Using Quantum ESPRESSO at the rVV10 level, we calculated the effective hole mass, band gap and effective electron mass of 8 crystals of three elements. The results are tabulated below. The geometries used here were obtained from an earlier relaxation with PBEsol. Unlike the other columns, the mean atomic mass requires no calculation, as it is fixed by the formula.

```
crystal,mean atomic mass (u),hole mass (mₑ),band gap (eV),electron mass (mₑ)
LaYO3 (P-3m1),55.2,8.568,3.861,1.04
KBrO3 (R3m),33.4,1.383,3.560,0.65
Mg2As2O7 (C2/m),28.2,1.345,3.207,0.39
KLaS2 (R-3m),60.5,0.768,2.541,0.65
Be4Te3Se (P-4m2),62.2,0.301,1.794,0.35
Cd2As2O7 (C2/m),44.2,1.589,1.587,0.27
HfTiO4 (R-3m),48.4,0.657,1.555,1.02
GaIn2P3 (I-4m2),65.4,0.141,0.741,0.06
```

LaYO3 tops the table for effective hole mass with 8.568 mₑ, while GaIn2P3 comes last with 0.141 mₑ. As a rule, though not in every case, the band gap is larger where the effective hole mass is larger. Compare Cd2As2O7 with Mg2As2O7: the former has the larger effective hole mass, at 1.589 mₑ against 1.345 mₑ, but its band gap of 1.587 eV is smaller than the 3.207 eV of Mg2As2O7.